Listed here are 9 point defects in crystals that contain germanium with their outward shift of the neighbours and maximum shift of a host atom, all calculated at the PBEsol level using VASP 6.6.1.

| crystal | crystal structure | defect | mean outward shift of neighbours (Å) | max. shift of a host atom (Å) |
|---|---|---|---|---|
| SiGe2Pb3 | P3m1 | Pb vacancy (next to 4 Ge), cell of 23 atoms | −0.9 | 3.083 |
| Si4GeC3 | P-4m2 | Ge vacancy, cell of 31 atoms | −0.3 | 0.345 |
| Ti3GeO8 | Immm | O vacancy (site 1 of 3), cell of 35 atoms | 0.3 | 0.324 |
| GeFe2O4 | spinel | Ge vacancy, cell of 27 atoms | 0.3 | 0.257 |
| Si2GeO6 | C2 | Ge-on-Si antisite, cell of 36 atoms | 0.1 | 0.178 |
| Ti2Ag2SiGe | Pmn2_1 | Ti vacancy (7-fold site), cell of 23 atoms | 0.0 | 0.143 |
| HfNiGe | I-4m2 | Hf vacancy, +2% biaxial strain in the (001) plane, cell of 23 atoms | 0.0 | 0.074 |
| Si5Ge | I-4m2 | Si-on-Ge antisite, cell of 30 atoms | 0.0 | 0.035 |
| WSiGe | Cmcm | Ge-on-Si antisite, cell of 36 atoms | 0.0 | 0.028 |

We see no obvious link between maximum shift of a host atom and outward shift of the neighbours in this set. The largest maximum shift of a host atom belongs to the Pb vacancy in SiGe2Pb3 (3.083 Å), the smallest maximum shift of a host atom to the Ge-on-Si antisite in WSiGe (0.028 Å).